Arsenic-doped crystals: change in volume per atom and distance to the site's neighbours

The table below lists the change in volume per atom and distance to the site's neighbours of 10 arsenic-doped crystals, calculated with PET-OMat-S+D3(BJ) in UPET.

<table>
<tr><th>crystal</th><th>crystal structure</th><th>defect</th><th>change in volume (%)</th><th>mean distance to neighbours (Å)</th></tr>
<tr><td>MoSeS</td><td>P-6m2</td><td>As-doped, cell of 24 atoms</td><td>−0.51</td><td>2.5623</td></tr>
<tr><td>Sn4SeS7</td><td>P3m1</td><td>As-doped, cell of 36 atoms</td><td>−0.53</td><td>2.7039</td></tr>
<tr><td>Ga2InN3</td><td>P3m1</td><td>As-doped, cell of 24 atoms</td><td>6.01</td><td>2.3747</td></tr>
<tr><td>LaGaS2O</td><td>Pbcm</td><td>As-doped, cell of 40 atoms</td><td>4.31</td><td>2.2990</td></tr>
<tr><td>Sn3Se5S</td><td>P3m1</td><td>As-doped, cell of 36 atoms</td><td>−2.44</td><td>2.7351</td></tr>
<tr><td>Se</td><td>P3_121</td><td>As-doped, +3% biaxial strain in the (0001) plane, cell of 27 atoms</td><td>−0.60</td><td>2.4761</td></tr>
<tr><td>ZnSe2</td><td>Pa-3</td><td>As-doped, cell of 24 atoms</td><td>−0.19</td><td>2.5034</td></tr>
<tr><td>InP</td><td>zinc blende</td><td>As-doped, cell of 32 atoms</td><td>0.71</td><td>2.6245</td></tr>
<tr><td>Al2SeS</td><td>P3m1</td><td>As-doped, cell of 48 atoms</td><td>0.30</td><td>2.4163</td></tr>
<tr><td>Zn2SeS</td><td>P-4m2</td><td>As-doped, cell of 32 atoms</td><td>1.14</td><td>2.3711</td></tr>
</table>

The largest distance to the site's neighbours belongs to As-doped Sn3Se5S, and the smallest to As-doped LaGaS2O. As a rule, the change in volume per atom goes down as the distance to the site's neighbours goes up, though not in every case. It does not hold for As-doped InP and As-doped Se. Here the crystal with the larger distance to the site's neighbours, As-doped InP (2.6245 Å against 2.4761 Å), is also the one whose change in volume per atom is larger (0.71 % against −0.60 %). Although the distance to the site's neighbours is almost the same for As-doped Ga2InN3 and As-doped Zn2SeS, at 2.3747 Å and 2.3711 Å, the change in volume per atom differs clearly: 6.01 % against 1.14 %.